### Results for crystals of space group P4/mmm that contain bromine, density and volume per atom

Below are the density and volume per atom for 8 crystals of space group P4/mmm that contain bromine, calculated with PET-MAD-S 1.6 as implemented in UPET 0.3.1. The mean atomic mass in the table is not a calculated result but follows directly from the formula.

```
crystal	density (g/cm³)	mean atomic mass (u)	volume per atom (Å³)
Rb2Ge2H5Br	3.6	40.1	18.394
Sc2PBr	4.5	50.2	18.663
Rb2Sn2H5Br	3.8	49.3	21.844
Rb2Pb2H5Br	4.7	67.0	23.619
Cs2AgSbBr6	4.5	97.5	35.624
Cs2CdPbBr6	4.6	106.5	38.091
Cs2IBr	4.4	118.2	44.566
CsTlIBr	4.7	136.0	47.798
```

As a rough rule in this table, the mean atomic mass is higher for crystals whose volume per atom is larger, although not every pair follows it. The trend breaks for Rb2Sn2H5Br relative to Sc2PBr, where a larger volume per atom (21.844 Å³ rather than 18.663 Å³) comes with a mean atomic mass that is lower, namely 49.3 u rather than 50.2 u.